The table lists density and mean nearest-neighbour distance for 17 elemental crystals, calculated at the HSE06 level with VASP.

| crystal | structure | density (g/cm³) | mean nearest-neighbour distance (Å) |
|---|---|---|---|
| Li | fcc | 0.6 | 3.0699 |
| Na | bcc | 1.0 | 3.6576 |
| Si | diamond | 2.3 | 2.3524 |
| Si | Ia-3 | 2.6 | 2.3145 |
| Ti | bcc | 4.7 | 2.8087 |
| Ge | diamond | 5.2 | 2.4627 |
| Ge | P6_3/mmc | 5.3 | 2.4550 |
| Te | R-3 | 5.5 | 2.7799 |
| Ge | P4_32_12 | 5.8 | 2.4818 |
| Te | P3_121 | 5.8 | 2.7951 |
| Cu | hcp | 8.8 | 2.5669 |
| Cu | P6_3/mmc | 8.8 | 2.5651 |
| Cu | fcc | 8.8 | 2.5653 |
| Ag | bcc | 10.0 | 2.8563 |
| Rh | hcp | 12.6 | 2.6559 |
| Ta | bcc | 16.7 | 2.8590 |
| Au | bcc | 18.6 | 2.8364 |

Knowing the mean nearest-neighbour distance of a crystal here says little about its density. The mean nearest-neighbour distances span 2.3145 Å (Si (Ia-3)) to 3.6576 Å (Na).